Each row is one of 7 crystals that contain fluorine. The columns give the refractive index and shear modulus. These are calculated values (PBEsol, VASP).

```
crystal                    long-wavelength refractive index  shear modulus (GPa)
K4H3F (Pm-3m)                                           1.6                 12.8
Rb3NaF4 (Pm-3m)                                         1.4                 16.1
LiCdF3 (cubic perovskite)                               1.5                 16.6
SnF2 (fluorite)                                         2.0                 22.3
CdF2 (fluorite)                                         1.7                 31.7
Sr2Cu2SeSF2 (P4mm)                                      2.4                 35.1
Al2GaF9 (P-3m1)                                         1.4                 70.7
```

Knowing the refractive index of a crystal in this table does not help you guess its shear modulus.